**Films with (100) faces: ionisation energy, minimum direct gap and electron affinity**

This entry records ionisation energy, minimum direct gap and electron affinity for 14 films with (100) faces. None of the values are measured: each comes from a PBE+D3(BJ) calculation in GPAW. The geometries used here come from an earlier relaxation with PBE.

| crystal | crystal structure | film | ionisation energy (eV) | minimum direct gap (eV) | electron affinity (eV) |
|---|---|---|---|---|---|
| SnSiO4(100) | P-42_1m | 9.1 Å | 7.38 | 1.868 | 5.5 |
| MgH2(100) | rutile | 13.5 Å | 6.01 | 3.651 | 2.7 |
| MgZn2SeS2(100) | I-4m2 | 6.0 Å | 5.80 | 2.204 | 3.6 |
| Ga3In2P5(100) | Imm2 | 4.0 Å | 5.59 | 1.876 | 3.7 |
| ZnSiN2(100) | Pna2_1 | 7.9 Å | 5.56 | 2.008 | 3.6 |
| Ga2AsP(100) | Pmn2_1 | 4.0 Å | 5.51 | 1.987 | 3.6 |
| Ga2SbP(100) | Pmn2_1 | 6.2 Å | 5.22 | 0.968 | 4.5 |
| GaIn2P3(100) | I-4m2 | 8.2 Å | 5.22 | 1.247 | 4.0 |
| Al3AsN2(100) | Imm2 | 9.9 Å | 5.07 | 1.382 | 3.7 |
| InCuSe2(100) | Pmn2_1 | 8.3 Å | 4.92 | 0.413 | 4.5 |
| NaBiS2(100) | Fdd2 | 10.2 Å | 4.91 | 1.074 | 3.9 |
| LiBeP(100) | P4/nmm | 3.6 Å | 4.10 | 1.839 | 2.3 |
| BaCdSbF(100) | P4/nmm | 4.6 Å | 3.70 | 0.723 | 3.0 |
| Li2AgSb(100) | Cmcm | 8.1 Å | 3.39 | 0.516 | 2.9 |

The largest minimum direct gap in the table belongs to MgH2(100) (3.651 eV), and the smallest to InCuSe2(100) (0.413 eV). There is a general tendency in the table for a higher ionisation energy to go with a larger minimum direct gap, although it does not hold for every pair.

Ga2SbP(100) goes against this: its ionisation energy is higher than that of LiBeP(100) (5.22 eV against 4.10 eV), yet its minimum direct gap is smaller (0.968 eV against 1.839 eV). Taking only the 3 crystals that contain antimony gives a mean minimum direct gap of 0.736 eV. The rest of the table gives 1.777 eV.